This file holds elastic constant C33 and volume per atom for 9 crystals of space group I4_1/amd. The values come from PET-MAD-S 1.6 calculations run in UPET.

```
crystal	C33 (GPa)	volume per atom (Å³)
ZrTiC2	471.15	11.8
V2N	371.57	10.5
ScInN2	306.66	11.9
TiRu2	232.27	14.3
ZrO2	212.47	14.4
CaWO4	154.71	15.1
WPbO4	142.55	17.3
La2BiTe	116.62	35.5
BaLi4P2	71.94	25.2
```

As a rule of thumb, a larger volume per atom comes with a lower elastic constant C33 in this table. Some crystals do not follow it. The trend does not hold for ZrTiC2 and V2N. Volume per atom: 11.8 Å³ for ZrTiC2, 10.5 Å³ for V2N. Elastic constant C33: 471.15 GPa for ZrTiC2, 371.57 GPa for V2N. So ZrTiC2 has the larger volume per atom, but its elastic constant C33 is higher. A similar volume per atom does not mean a similar elastic constant C33. ZrTiC2 and ScInN2 have 11.8 Å³ and 11.9 Å³, but 471.15 GPa and 306.66 GPa.